For a first look at crystals that contain yttrium, the table shows the minimum direct gaps of 11 of them, as calculated with rSCAN in GPAW. The crystal structures themselves come from an earlier relaxation with r2SCAN, a separate method. The mean atomic mass only depends on which atoms are in the formula, so it is not part of the calculated results.

```
crystal    structure  mean atomic mass (u)  minimum direct gap (eV)
YAl5N6         P-3m1                  25.7                     1.57
Y2SiGeO7          Cm                  35.5                     5.12
LaYAl2O6       I-42m                  37.8                     4.15
LaYScAlO6         R3                  39.6                     4.56
YSc2InN4        P4mm                  43.7                     0.80
Y2WO6           Cmce                  50.8                     0.88
Cs2LiYCl6      Fm-3m                  57.4                     5.42
YIn5N6         P-3m1                  62.3                     0.83
LuYO3           P3m1                  62.4                     4.85
YAgSe2          P3m1                  88.7                     2.16
YAgTe2          P3m1                 113.0                     1.97
```

- The largest minimum direct gap belongs to Cs2LiYCl6 (5.42 eV), and the smallest to YSc2InN4 (0.80 eV).
- In this table, the minimum direct gap and the mean atomic mass are not related in any clear way.
- Averaged over the 3 crystals that contain nitrogen, the minimum direct gap is 1.07 eV. Over all the others, it is 3.64 eV.